**Worked example: maximum gap near the Fermi level and distance to the site's neighbours of point defects in crystals that contain magnesium**

The table below lists the maximum gap near the Fermi level and distance to the site's neighbours of 14 point defects in crystals that contain magnesium, all calculated with PBEsol in VASP.

```
crystal	crystal structure	defect	max. gap near the Fermi level (eV)	mean distance to neighbours (Å)
MgZnCdO3	Cm	Al-doped, cell of 36 atoms	0.77	1.8002
MgZn2O3	Cm	8.33% Ga	1.26	1.8864
Mg3Ti2O7	Cmc2_1	25% V	1.73	1.9267
Mg2Zn3O5	I-4m2	20% F	0.45	2.1312
MgO	rock salt	3.7% Ga	3.53	2.1794
Mg6ZnCdO8	P2/m	6.25% F	2.29	2.2482
MgZnO2	C2/m	Ag-doped, cell of 36 atoms	1.12	2.2582
MgGeAs2	I-42d	Be-doped, cell of 40 atoms	0.70	2.3223
Mg2AsCl	P3m1	25% Se, −1.2% biaxial strain in the (0001) plane	1.13	2.5046
MgZn2Cd2Te5	Imm2	20% As	0.81	2.5406
MgS	wurtzite	2.78% As	2.18	2.5895
MgAg2SnS4	I-4	Bi-doped, cell of 32 atoms	0.61	2.6057
K2Mg2SbAs	C2/c	Se-doped, cell of 24 atoms	1.10	2.7704
MgCdTe2	R3m	Sb-doped, −2% biaxial strain in the (0001) plane, cell of 28 atoms	1.20	2.9897
```

- The maximum gap near the Fermi level is largest for MgO with 3.7% Ga, at 3.53 eV, and smallest for Mg2Zn3O5 with 20% F, at 0.45 eV.
- Sorting the crystals by distance to the site's neighbours leaves the maximum gap near the Fermi level scattered, so within this table the two are not clearly related.
- Although the distance to the site's neighbours of MgS with 2.78% As (2.5895 Å) is close to that of Bi-doped MgAg2SnS4 (2.6057 Å), the two crystals differ clearly in maximum gap near the Fermi level, with 2.18 eV and 0.61 eV.